**Computed work function and surface energy of selected films with (110) faces**

For 10 films with (110) faces, the work function and surface energy given below were obtained from r2SCAN calculations performed in GPAW.

| crystal | crystal structure | film | work function (eV) | surface energy (J/m²) |
|---|---|---|---|---|
| CaCdAu2(110) | Heusler | 4.9 Å | 3.3 | 0.6 |
| LiIn(110) | CsCl type | 9.4 Å | 3.5 | 0.4 |
| LiMgPdSn(110) | F-43m | 9.1 Å | 3.6 | 0.9 |
| YIr(110) | CsCl type | 14.3 Å | 3.8 | 1.6 |
| AlCuRu(110) | half-Heusler | 4.0 Å | 4.3 | 1.4 |
| NbAlNi2(110) | Heusler | 6.3 Å | 4.3 | 2.1 |
| Ta2W2Mo3(110) | C2/m | 4.4 Å | 4.4 | 3.2 |
| TaP(110) | I4_1md | 4.7 Å | 4.6 | 2.1 |
| Mo(110) | bcc | 8.9 Å | 4.6 | 3.1 |
| BSb(110) | zinc blende | 5.5 Å | 5.3 | 1.3 |

A higher surface energy generally goes with a larger work function in this set. Comparing NbAlNi2(110) with BSb(110) gives a counterexample. The surface energy of NbAlNi2(110) (2.1 J/m²) exceeds that of BSb(110) (1.3 J/m²), while the work function of NbAlNi2(110) (4.3 eV) is smaller than that of BSb(110) (5.3 eV). With 5.3 eV, BSb(110) shows the largest work function of the crystals listed, whereas CaCdAu2(110) shows the smallest work function, 3.3 eV.